Minimum direct gaps of crystals of space group R3m that contain sulfur

Below are the minimum direct gaps of 7 crystals of space group R3m that contain sulfur. They were calculated with GPAW 26.7.0, using r2SCAN+D3(BJ). The mean atomic mass required no calculation. It was determined from the formula of each crystal.

| crystal | mean atomic mass (u) | minimum direct gap (eV) |
|---|---|---|
| GaS | 51 | 2.210 |
| WSeS | 98 | 1.839 |
| Mo4Se7S | 81 | 1.493 |
| GaInS2 | 62 | 1.478 |
| HfSeS | 97 | 1.276 |
| ZrSeS | 67 | 1.169 |
| TiSeS | 53 | 0.950 |

The calculated minimum direct gap was largest for GaS (2.210 eV) and smallest for TiSeS (0.950 eV). No clear relation between minimum direct gap and mean atomic mass was seen in this table. Mo4Se7S and GaInS2 had nearly the same minimum direct gap (1.493 eV and 1.478 eV), but their mean atomic mass differed clearly (81 u against 62 u). For TiSeS 0.950 eV, ZrSeS 1.169 eV, HfSeS 1.276 eV, in which one element moved down its group, the minimum direct gap went up at every step.